## Computed values of elastic constant C11, volume per atom and band gap for crystals of two elements

For 16 crystals of two elements, the elastic constant C11, volume per atom and band gap were calculated with TPSS using VASP 6.6.1. The results are collected in the following table.

| crystal | structure | C11 (GPa) | volume per atom (Å³) | band gap (eV) |
|---|---|---|---|---|
| BaI2 | fluorite | 37.15 | 48.16 | 3.86 |
| KI | rock salt | 21.33 | 47.34 | 4.24 |
| BaCl2 | fluorite | 51.64 | 33.12 | 6.00 |
| CdSe | zinc blende | 68.29 | 29.81 | 0.71 |
| InAs | zinc blende | 71.89 | 29.27 | 0.00 |
| SnSe | rock salt | 134.43 | 27.48 | 0.00 |
| NaBr | rock salt | 37.74 | 27.15 | 4.43 |
| WS3 | ReO3 type | 225.16 | 25.60 | 0.00 |
| AlAs | wurtzite | 129.00 | 23.25 | 1.85 |
| AlAs | zinc blende | 107.49 | 23.24 | 1.54 |
| NaCl | rock salt | 44.33 | 22.94 | 5.38 |
| AlP | zinc blende | 129.16 | 20.69 | 1.68 |
| MgAg3 | Cu3Au type | 112.39 | 17.46 | 0.00 |
| ZrN | rock salt | 563.21 | 12.10 | 0.00 |
| HfN | rock salt | 625.19 | 11.59 | 0.00 |
| AlN | zinc blende | 287.83 | 10.55 | 3.29 |

The elastic constant C11 ranges from 21.33 GPa for KI to 625.19 GPa for HfN. On the whole, the elastic constant C11 is lower where the volume per atom is larger, though the tendency is not strict. Comparing SnSe with NaCl gives a counterexample. The volume per atom is larger for SnSe (27.48 Å³ against 22.94 Å³), while the elastic constant C11 is higher (134.43 GPa against 44.33 GPa). The 3 crystals that contain nitrogen have a mean elastic constant C11 of 492.08 GPa, the remaining ones a mean of 90.00 GPa. The elastic constant C11 decreases monotonically in the series AlN 287.83 GPa, AlP 129.16 GPa, AlAs (zinc blende) 107.49 GPa, in which one element descends through its group.